### Table of density and lattice parameter a for crystals with the antifluorite structure

We calculated the density and lattice parameter a of 10 crystals with the antifluorite structure. The method was MACE-MPA-0, and the program was MACE. The results are in the table. We did not calculate the mean atomic mass. We read it off the chemical formula.

| crystal | density (g/cm³) | a (Å) | mean atomic mass (u) |
|---|---|---|---|
| Li2S | 1.6 | 5.730 | 15.31 |
| K2S | 1.7 | 7.483 | 36.75 |
| K2Te | 2.5 | 8.225 | 68.60 |
| Na2Te | 3.0 | 7.300 | 57.86 |
| Al2Cu | 4.0 | 5.787 | 39.17 |
| Si2Sn | 4.3 | 6.456 | 58.29 |
| Mg2Pb | 5.1 | 6.914 | 85.27 |
| Ag2Te | 7.5 | 6.722 | 114.45 |
| Al2Pt | 7.9 | 5.933 | 83.01 |
| Rh2Sb | 9.9 | 6.025 | 109.19 |

Density and lattice parameter a showed no clear relation in this table. The 3 crystals that contain tellurium had a mean lattice parameter a of 7.416 Å. The others averaged 6.333 Å.